# Crystals that contain tantalum: formation energy and volume per atom

For 8 crystals that contain tantalum, the formation energy and volume per atom were calculated with optB86b-vdW, using VASP, and the results are collected in the following table.

| crystal | formation energy (eV/atom) | volume per atom (Å³) |
|---|---|---|
| Ti3TaSi4 (Pmmm) | -0.47 | 14.822 |
| TiTaSi4 (F222) | -0.51 | 14.350 |
| Ta2VSi6 (Fmmm) | -0.36 | 14.140 |
| Ta2Nb2AsP3 (C2) | -0.90 | 16.228 |
| TaN (wurtzite) | -0.92 | 12.993 |
| LiTa3 (Pm-3n) | 0.45 | 16.980 |
| Ta2VN3 (Amm2) | -1.32 | 10.137 |
| TaAl (WC type) | -0.18 | 17.058 |

A tendency can be seen in the table: a higher formation energy mostly comes with a larger volume per atom. Not every pair follows this pattern. For Ta2VSi6 the formation energy is -0.36 eV/atom and for Ta2Nb2AsP3 it is -0.90 eV/atom, so Ta2VSi6 has the higher formation energy, yet the volume per atom of Ta2VSi6, 14.140 Å³, is smaller than the 16.228 Å³ of Ta2Nb2AsP3. The formation energy ranges from -1.32 eV/atom for Ta2VN3 to 0.45 eV/atom for LiTa3.